Using CP2K 2026.2 with revPBE+D3(BJ), we calculated the densities of states near the Fermi level for 7 crystals that contain carbon. The table shows what came out. The calculations start from structures that had already been relaxed with PBEsol. Unlike the other columns, the mean atomic mass is not calculated here but taken from the formula.

| crystal | structure | mean atomic mass (u) | DOS within 0.2 eV of the Fermi level (states/eV per atom) |
|---|---|---|---|
| Si3GeSnC3 | P3m1 | 38.95 | 0.17 |
| LuC2 | I4/mmm | 66.33 | 0.23 |
| Si2GeC | Pmn2_1 | 35.20 | 0.13 |
| InC | P6_3/mmc | 63.42 | 0.44 |
| Si3GeC2 | I-4m2 | 30.15 | 0.19 |
| GePb4C3 | Amm2 | 117.18 | 0.16 |
| Ge3C | P3m1 | 57.48 | 0.19 |

For these crystals, the density of states near the Fermi level and the mean atomic mass seem to vary independently of each other. The density of states near the Fermi level spans from 0.13 states/eV per atom for Si2GeC to 0.44 states/eV per atom for InC.